### Mean nearest-neighbour distance, formation energy and density of crystals that contain cadmium

Here are mean nearest-neighbour distance, formation energy and density of 7 crystals that contain cadmium. Every number comes from a PET-OMat-S calculation in UPET.

| crystal | mean nearest-neighbour distance (Å) | formation energy (eV/atom) | density (g/cm³) |
|---|---|---|---|
| MgCd3Te4 (R3m) | 2.850 | −0.57 | 5.0 |
| CdPb4Te4Se (R3m) | 3.163 | −0.41 | 7.7 |
| TiCdBi2 (R-3m) | 3.005 | 0.08 | 9.1 |
| Cd2AsCl (P-6m2) | 2.868 | −0.34 | 5.5 |
| Cd2SeS (Pmc2_1) | 2.603 | −0.63 | 5.0 |
| Mg4Cd2P2I5Cl (I4/mmm) | 2.869 | −0.67 | 4.5 |
| LiCdAu6 (P4/mmm) | 2.879 | −0.26 | 15.3 |

Density tends to follow formation energy: the entries with a higher formation energy mostly show a higher density. Compare TiCdBi2 with LiCdAu6: formation energy 0.08 eV/atom against −0.26 eV/atom, so TiCdBi2 has the higher formation energy. Its density, 9.1 g/cm³, is still lower than the 15.3 g/cm³ of LiCdAu6.